**Band gap, minimum optical phonon frequency and maximum zone-centre phonon frequency without LO shift of crystals that contain nitrogen**

Calculated band gap, minimum optical phonon frequency and maximum zone-centre phonon frequency without LO shift for 6 crystals that contain nitrogen follow. Method: PBEsol, program: Quantum ESPRESSO. The mass column is derived from the formula alone.

```
crystal,band gap (eV),min. optical phonon at Γ (cm⁻¹),"max. phonon at Γ, no LO shift (cm⁻¹)",mean atomic mass (u)
Sc2GaInN4 (Pmm2),1.566,-28.4,623,41.31
Al2GaInN4 (P2/m),1.354,132.7,688,36.82
YScAl2N4 (R3m),0.237,130.9,706,30.48
ZrN (NiAs type),0.000,179.7,643,52.62
InBAsN (R3m),0.000,104.0,946,53.64
TiTaCN (P3m1),0.000,207.4,748,63.71
```

For the 3 crystals that contain indium, the mean band gap comes to 0.973 eV. The other crystals give 0.079 eV. In most pairs of crystals, the one with the higher mean atomic mass has the smaller band gap. The tendency does not hold for Sc2GaInN4 and YScAl2N4. Despite a higher mean atomic mass (41.31 u against 30.48 u), Sc2GaInN4 has a larger band gap, 1.566 eV against 0.237 eV. Read a negative number in the phonon table as an imaginary frequency. A mode of this kind shows that the structure is not stable in this arrangement.